This table collects calculated lattice parameter a, electron mean free path at 300 K and electron–phonon coupling constant for 7 crystals of space group Pnnm that contain carbon. All values come from r2SCAN calculations carried out in the unnamed plane-wave code.

```
crystal,a (Å),electron mean free path at 300 K (nm),electron–phonon coupling λ
Ti2CN,5.13,2.76,0.9
W2C,4.68,3.85,0.8
Mo2C,4.70,3.73,0.7
Zr2CN,5.56,4.37,0.6
Hf2CN,5.50,5.01,0.6
Nb2C,4.94,8.06,0.3
Ta2C,4.90,12.32,0.2
```

The lattice parameter a is largest for Zr2CN and smallest for W2C, the two values being 5.56 Å and 4.68 Å. Sorting the crystals by electron–phonon coupling constant leaves the lattice parameter a without any clear pattern. For Ti2CN 5.13 Å, Zr2CN 5.56 Å, Hf2CN 5.50 Å, where one element moves down its group, the lattice parameter a shows no consistent trend. A mean lattice parameter a of 5.40 Å is found for the 3 crystals that contain nitrogen, and one of 4.80 Å for the remainder.